I calculated the minimum optical phonon frequency and shear modulus of 14 crystals of four elements with PET-MAD-S 1.6 in UPET and list the results in the table below. The column of mean atomic masses reflects only the composition given by each formula, not the calculations.

| crystal | structure | min. optical phonon at Γ (cm⁻¹) | mean atomic mass (u) | shear modulus (GPa) |
|---|---|---|---|---|
| Cs2AgAsCl6 | P4/mmm | -149 | 66 | 13.76 |
| LiScN2Cl2 | P2_1/c | -115 | 25 | 13.90 |
| LiScBr2N2 | P2_1/c | -102 | 40 | 14.72 |
| Cs2LiGaI6 | P4/mmm | -100 | 110 | 8.50 |
| GaIn6Te6Se | R3m | 23 | 115 | 17.09 |
| Ga3InSb2As2 | P3m1 | 34 | 90 | 29.08 |
| KPb2PCl2 | P-6m2 | 36 | 93 | 14.12 |
| BaW2PbO8 | I-4 | 37 | 70 | 15.95 |
| GaCuTeSe | P3m1 | 47 | 85 | 24.21 |
| Al6GaSbAs6 | Cm | 60 | 57 | 37.76 |
| AlAgW2O8 | C2/c | 67 | 53 | 55.06 |
| Ca3Ag3AsP2 | P-6 | 71 | 65 | 40.92 |
| NbWAsC | Pmma | 92 | 91 | 78.06 |
| Zn2GaPN4 | I-4 | 176 | 36 | 107.64 |

In terms of shear modulus, Zn2GaPN4 (107.64 GPa) and Cs2LiGaI6 (8.50 GPa) mark the two ends of the set. In general, the shear modulus is higher where the minimum optical phonon frequency is higher, although the trend is not strict. An exception is found for Cs2LiGaI6 and LiScN2Cl2: the minimum optical phonon frequency of Cs2LiGaI6 is higher (-100 cm⁻¹ against -115 cm⁻¹), yet its shear modulus is lower (8.50 GPa against 13.90 GPa). The mean shear modulus is 12.37 GPa for the 3 crystals that contain lithium and 39.42 GPa for those that do not. The table lists the computed phonon frequencies, with imaginary ones written as negative values. A structure with such a frequency is not stable in the form I considered.